**Germanium vacancies in crystals that contain carbon and their density of states near the Fermi level, maximum shift of a host atom and outward shift of the neighbours**

Here we collect 11 germanium vacancies in crystals that contain carbon. For each one the table gives the density of states near the Fermi level, maximum shift of a host atom and outward shift of the neighbours, calculated with r2SCAN using VASP.

| crystal | crystal structure | defect | DOS within 0.4 eV of the Fermi level (states/eV per atom) | max. shift of a host atom (Å) | mean outward shift of neighbours (Å) |
|---|---|---|---|---|---|
| Ti2GeC | P6_3/mmc | Ge vacancy, cell of 31 atoms | 0.459 | 0.07 | −0.01 |
| Si3GeSnC3 | Cm | Ge vacancy, cell of 31 atoms | 0.098 | 0.32 | −0.18 |
| Si4Ge3C | R3m | Ge vacancy (site 2 of 3), cell of 31 atoms | 0.147 | 0.32 | −0.13 |
| Ge2Sn5C3 | P3m1 | Ge vacancy (site 1 of 2), cell of 29 atoms | 0.149 | 0.40 | −0.36 |
| Ge7C | P-43m | Ge vacancy (next to 4 Ge), cell of 31 atoms | 0.233 | 0.40 | −0.35 |
| Si2GeSnC2 | Cm | Ge vacancy, cell of 35 atoms | 0.098 | 0.40 | −0.21 |
| Si4GeC3 | Pm | Ge vacancy (site 2 of 2), cell of 31 atoms | 0.104 | 0.43 | −0.26 |
| Si4Ge2SnC3 | P3m1 | Ge vacancy (4-fold site), cell of 29 atoms | 0.142 | 0.45 | −0.38 |
| SiGe2C | P-4m2 | Ge vacancy, cell of 31 atoms | 0.187 | 0.55 | −0.09 |
| Si5Ge2SnC4 | Cm | Ge vacancy (next to 4 Si), cell of 23 atoms | 0.123 | 0.79 | −0.25 |
| Si2GeC | Cmm2 | Ge vacancy (site 2 of 2), cell of 31 atoms | 0.129 | 1.62 | −0.49 |

Knowing the density of states near the Fermi level of one of these crystals tells you little about its maximum shift of a host atom. Taking only the 8 crystals that contain silicon, the mean density of states near the Fermi level comes to 0.129 states/eV per atom. The rest of the table gives 0.280 states/eV per atom.